# Calculated densities of states near the Fermi level of crystals that contain titanium

The table lists the calculated densities of states near the Fermi level of 11 crystals that contain titanium, obtained at the optB86b-vdW level with VASP. The atomic positions and cells came from an earlier relaxation with PBE+D3(BJ). Unlike the other columns, the mean atomic mass required no calculation beyond the formula.

```
crystal	DOS within 0.2 eV of the Fermi level (states/eV per atom)	mean atomic mass (u)
TiPtTeSe3 (Cm)	0.284	101
ZrTiTe2Se2 (Pm)	0.318	92
ZrTiTeSe3 (Pm)	0.297	84
TiMoSe4 (P-6m2)	0.232	77
ZrTiAs2Br2 (P2/m)	0.423	75
TiSe2 (CdI2 type)	0.316	69
TiSnSe2S2 (P2/m)	0.255	65
TiSeS (C2/m)	0.223	53
TiSnS4 (C2/m)	0.174	49
NaTiWO4 (P3m1)	0.442	46
TiCl3 (R-3)	0.672	39
```

Across these crystals, the density of states near the Fermi level and the mean atomic mass appeared to vary independently. Averaged over the 3 crystals that contain sulfur, the density of states near the Fermi level came to 0.217 states/eV per atom. For the others it was 0.373 states/eV per atom.